**Calculated Debye temperature and elastic constant C44 of crystals of three elements**

The 17 crystals of three elements in the table below were calculated with PBEsol in VASP 6.6.1, and for each we give the Debye temperature and elastic constant C44.

| crystal | structure | elastic Debye temperature (K) | C44 (GPa) |
|---|---|---|---|
| MgPb3S4 | R-3m | 250.5 | 46.60 |
| ScGaN2 | P3m1 | 505.1 | 53.10 |
| AlGaCo2 | Heusler | 518.8 | 141.05 |
| BaICl | P4/nmm | 169.3 | 13.00 |
| GeSiC2 | P3m1 | 881.5 | 141.86 |
| VWGe | I4mm | 375.2 | 76.50 |
| MgGeO3 | R32 | 707.3 | 101.42 |
| HfZn2Ge | P4/mmm | 322.8 | 63.21 |
| Mg3Te2Se | P3m1 | 197.7 | 10.53 |
| Ga2SbAs | P3m1 | 278.3 | 27.85 |
| ZrPdSn | half-Heusler | 327.7 | 68.61 |
| TaRuP | half-Heusler | 341.9 | 90.26 |
| Ti2Al5Co | P4/mmm | 599.7 | 101.59 |
| Cs2BrCl | R-3m | 123.3 | 10.37 |
| Na2MgF4 | I4/mmm | 490.5 | 26.50 |
| In2CdSe4 | I-4 | 182.1 | 22.82 |
| HfTaGe2 | P4/mmm | 295.7 | 30.43 |

Looking at the Debye temperature, the largest value belongs to GeSiC2 (881.5 K) and the smallest to Cs2BrCl (123.3 K). Broadly, where the elastic constant C44 is higher, the Debye temperature is higher too. One exception is given by HfZn2Ge and Na2MgF4: the elastic constant C44 is higher for HfZn2Ge (63.21 GPa) than for Na2MgF4 (26.50 GPa), while the Debye temperature is lower for HfZn2Ge (322.8 K) than for Na2MgF4 (490.5 K). Splitting the table, we find a mean Debye temperature of 516.5 K for the 5 crystals that contain germanium and of 332.1 K for all others. With a nearly equal elastic constant C44 (141.05 GPa versus 141.86 GPa), AlGaCo2 and GeSiC2 still have a markedly different Debye temperature, 518.8 K versus 881.5 K.